The following table holds calculated values of the mean nearest-neighbour distance and formation energy for 16 crystals that contain arsenic. The calculations were done with SevenNet-0 in SevenNet. Unlike the other columns, the mean atomic mass follows from the formula and not from the calculations.

| crystal | structure | mean atomic mass (u) | mean nearest-neighbour distance (Å) | formation energy (eV/atom) |
|---|---|---|---|---|
| Al3BAs2P2 | Pmm2 | 38 | 2.2761 | −0.3366 |
| Mg4As2S | P3m1 | 40 | 2.4836 | −0.6347 |
| Fe4AsC2Cl | P-6m2 | 45 | 2.1483 | 0.0917 |
| TaAsO4 | P-4m2 | 53 | 2.0162 | −1.8201 |
| Ag3AsO4 | P-43n | 58 | 1.9905 | −0.6567 |
| Ga3As2P | Cc | 65 | 2.4219 | −0.3763 |
| Ta2V2Si4As3P | I4mm | 69 | 2.5399 | −0.4619 |
| GaIn2AsP2 | Imm2 | 73 | 2.5103 | −0.2651 |
| Ca2Eu2As2O | Cmm2 | 79 | 2.6303 | −1.7051 |
| MoAs | NiAs type | 85 | 2.5674 | −0.2384 |
| FeAsI | Pmn2_1 | 86 | 2.4458 | −0.0538 |
| AlIn4As5 | I-4 | 86 | 2.5844 | −0.2848 |
| Ga3Sb2As | P3m1 | 88 | 2.5820 | −0.1893 |
| SrCd2As2 | P-3m1 | 92 | 2.8599 | −0.6377 |
| AlAuAsBr | R3m | 95 | 2.4308 | −0.3517 |
| BiAs | R3m | 142 | 2.8505 | −0.0051 |

The mean nearest-neighbour distance is largest for SrCd2As2 (2.8599 Å) and smallest for Ag3AsO4 (1.9905 Å). Where the mean atomic mass is higher, the mean nearest-neighbour distance is mostly larger too. An exception is seen with AlAuAsBr and Ca2Eu2As2O: AlAuAsBr has the higher mean atomic mass (95 u against 79 u), yet its mean nearest-neighbour distance (2.4308 Å) is smaller than that of Ca2Eu2As2O (2.6303 Å).